Calculated values of minimum optical phonon frequency, maximum zone-centre phonon frequency without LO shift and density for a set of crystals that contain antimony

We ran SevenNet-0 calculations in SevenNet 0.13.0 for 7 crystals that contain antimony, and the table shows the resulting minimum optical phonon frequency, maximum zone-centre phonon frequency without LO shift and density.

| crystal | structure | min. optical phonon at Γ (cm⁻¹) | max. phonon at Γ, no LO shift (cm⁻¹) | density (g/cm³) |
|---|---|---|---|---|
| NaLiSb2F12 | R-3m | -41.6 | 662.57 | 3.019 |
| Ca2SbPSe6 | Fm-3m | -148.0 | 253.47 | 4.340 |
| Ca2FeSbO6 | P4/mmm | -65.4 | 748.89 | 4.704 |
| AlInSbAs | Pm | 46.1 | 301.20 | 4.742 |
| InAlSb2 | P3m1 | 45.0 | 273.77 | 4.811 |
| BaSbBr | Fmmm | -29.5 | 191.96 | 4.825 |
| GaInSbAs | Pmm2 | 64.6 | 196.81 | 5.312 |

As a rule of thumb for this set, the higher the density, the higher the minimum optical phonon frequency, with some exceptions. The trend does not hold for BaSbBr and AlInSbAs. BaSbBr has a higher density than AlInSbAs (4.825 g/cm³ and 4.742 g/cm³). Its minimum optical phonon frequency of -29.5 cm⁻¹ is still lower than the 46.1 cm⁻¹ of AlInSbAs. Among the crystals in the table, GaInSbAs has the highest minimum optical phonon frequency at 64.6 cm⁻¹, and Ca2SbPSe6 has the lowest at -148.0 cm⁻¹. A quick reminder about the table: imaginary phonon frequencies are listed as negative numbers, and any of them means the structure is not stable in this form.